The table lists the density and band gap of 14 crystals of space group P3, all calculated with PBEsol in VASP 6.6.1.

```
crystal	density (g/cm³)	band gap (eV)
Na6S5O	2.030	0.934
Zr2SiGeO8	2.372	4.720
RbKAl2Ge2O8	3.375	3.667
GeSn3O8	3.492	2.173
KNaTeO3	3.800	3.440
Hf3GeO8	3.829	4.649
MgZn4CdO6	5.474	0.834
Ni3SeS	6.964	0.000
V2WN3	9.425	0.000
TaNbVN3	9.574	0.000
Pd6Si2Ge	9.980	0.000
Ta2NbN3	12.235	0.000
ZrHf2W3N6	13.240	0.000
Ta3W3C2N	16.300	0.000
```

The density spans from 2.030 g/cm³ for Na6S5O to 16.300 g/cm³ for Ta3W3C2N. The table shows a tendency for the band gap to drop as the density rises.

Hf3GeO8 and Na6S5O go against this tendency. Hf3GeO8 has the higher density (3.829 g/cm³ against 2.030 g/cm³), yet its band gap, 4.649 eV, is larger than that of Na6S5O, 0.934 eV. The mean density is 3.482 g/cm³ for the 7 crystals that contain oxygen and 11.103 g/cm³ for the remaining ones.